Calculated band gap and formation energy for a set of crystals that contain oxygen

The band gap and formation energy of 11 crystals that contain oxygen were determined by PBE calculations in CP2K and are presented below. The mean atomic mass requires no calculation and is obtained from the chemical formula.

\begin{tabular}{lrrrr}
\hline
crystal & structure & band gap (eV) & formation energy (eV/atom) & mean atomic mass (u) \\
\hline
Zn2PbO4 & spinel & 0.000 & -1.07 & 57.42 \\
ScTiAl2O6 & P-3m1 & 0.000 & -3.05 & 24.28 \\
Al2TeO6 & P-42\_1m & 0.000 & -1.85 & 30.84 \\
TaSeO & Cmmm & 0.000 & -1.51 & 91.97 \\
YVO3 & P6\_3/mmc & 0.000 & -2.86 & 37.57 \\
Hg2WO4 & I4/mmm & 0.000 & -1.13 & 92.72 \\
Pb2TeO & R-3m & 0.000 & -0.54 & 139.50 \\
TiGeAs2O & P2\_1 & 0.400 & -0.69 & 57.27 \\
InAg2AsO4 & I-42m & 1.459 & -0.69 & 58.68 \\
NaSr3SbO6 & R-3c & 2.545 & -2.25 & 45.78 \\
Na2TaNbO6 & C2 & 3.839 & -2.57 & 41.58 \\
\hline
\end{tabular}

Of all entries, Pb2TeO shows the highest formation energy, −0.54 eV/atom, whereas the formation energy of ScTiAl2O6, −3.05 eV/atom, is the lowest. The formation energy generally follows the mean atomic mass, being higher in crystals whose mean atomic mass is higher. This tendency is not without exceptions. Although TaSeO has the higher mean atomic mass (91.97 u against 57.27 u for TiGeAs2O), its formation energy of −1.51 eV/atom is lower than that of TiGeAs2O, −0.69 eV/atom. The band gaps reported here, being computed with PBE, are likely to be smaller than measured ones.